Films with (010) faces: minimum direct gap, ionisation energy, surface energy and electron affinity

Using PBE as implemented in VASP, the minimum direct gap, ionisation energy, surface energy and electron affinity were computed for 13 films with (010) faces. The table summarizes these values.

| crystal | crystal structure | film | minimum direct gap (eV) | ionisation energy (eV) | surface energy (J/m²) | electron affinity (eV) |
|---|---|---|---|---|---|---|
| SiCO4(010) | Cc | 3.9 Å | 6.1 | 8.159 | 0.43 | 2.2 |
| ScTaO4(010) | C2/c | 5.4 Å | 3.7 | 6.403 | 0.95 | 2.8 |
| ZrO2(010) | Pca2_1 | 10.2 Å | 3.3 | 7.015 | 1.57 | 3.8 |
| TaNbO5(010) | Cm | 5.8 Å | 2.6 | 6.227 | 0.61 | 3.7 |
| KScBr4(010) | Cmmm | 15.9 Å | 2.3 | 6.665 | 0.03 | 4.4 |
| LiInSe2(010) | Pna2_1 | 8.6 Å | 1.9 | 6.016 | 0.33 | 4.2 |
| AlGa2P2N(010) | Cm | 7.3 Å | 1.8 | 5.526 | 0.73 | 3.8 |
| YScAlInN4(010) | Cm | 3.5 Å | 1.6 | 4.049 | 1.05 | 2.5 |
| AlGa2SbAs2(010) | Cm | 4.2 Å | 1.5 | 5.186 | 0.44 | 3.7 |
| Pb5SeS4(010) | C2/m | 8.6 Å | 1.4 | 4.658 | 0.24 | 3.3 |
| As2Te2S(010) | C2/m | 3.9 Å | 1.0 | 5.158 | 0.10 | 4.2 |
| CuSbSe2(010) | Pnma | 4.0 Å | 0.9 | 4.802 | 0.13 | 4.4 |
| Sc4AlInN6(010) | Cmmm | 13.4 Å | 0.4 | 3.795 | 0.94 | 3.4 |

The values of minimum direct gap span the interval between Sc4AlInN6(010), at 0.4 eV, and SiCO4(010), at 6.1 eV. As a rule, though not without exceptions, the crystals whose ionisation energy is higher are also those whose minimum direct gap is larger. Not every pair follows this rule. With 5.158 eV against 4.049 eV, As2Te2S(010) has a higher ionisation energy than YScAlInN4(010), but its minimum direct gap is smaller: 1.0 eV compared with 1.6 eV. The mean minimum direct gap is 3.9 eV among the 4 crystals that contain oxygen and 1.4 eV among those that do not.